### Calculated density of states near the Fermi level and volume per atom of crystals that contain molybdenum

This table collects mBEEF results for the density of states near the Fermi level and volume per atom of 9 crystals that contain molybdenum. I performed the calculations with VASP 6.6.1.

```json
[
  {"crystal": "MoB (I4_1/amd)", "DOS within 0.2 eV of the Fermi level (states/eV per atom)": 0.3, "volume per atom (Å³)": 10.146},
  {"crystal": "MoC (WC type)", "DOS within 0.2 eV of the Fermi level (states/eV per atom)": 0.2, "volume per atom (Å³)": 10.196},
  {"crystal": "Nb4MoC2N3 (P-6m2)", "DOS within 0.2 eV of the Fermi level (states/eV per atom)": 0.3, "volume per atom (Å³)": 10.706},
  {"crystal": "Mo3C2 (P4/mbm)", "DOS within 0.2 eV of the Fermi level (states/eV per atom)": 0.6, "volume per atom (Å³)": 10.807},
  {"crystal": "Mo3B2 (P4/mbm)", "DOS within 0.2 eV of the Fermi level (states/eV per atom)": 0.5, "volume per atom (Å³)": 11.204},
  {"crystal": "Mo2C (CdI2 type)", "DOS within 0.2 eV of the Fermi level (states/eV per atom)": 0.5, "volume per atom (Å³)": 12.291},
  {"crystal": "PtMo3 (Pm-3n)", "DOS within 0.2 eV of the Fermi level (states/eV per atom)": 1.0, "volume per atom (Å³)": 15.116},
  {"crystal": "NbMo3 (Immm)", "DOS within 0.2 eV of the Fermi level (states/eV per atom)": 0.5, "volume per atom (Å³)": 15.853},
  {"crystal": "Nb3Al2Mo3 (R32)", "DOS within 0.2 eV of the Fermi level (states/eV per atom)": 0.9, "volume per atom (Å³)": 15.901}
]
```

A higher density of states near the Fermi level mostly goes along with a larger volume per atom in this set. An exception is found for Mo3C2 and Mo2C: the density of states near the Fermi level of Mo3C2 is higher (0.6 states/eV per atom against 0.5 states/eV per atom), yet its volume per atom is smaller (10.807 Å³ against 12.291 Å³).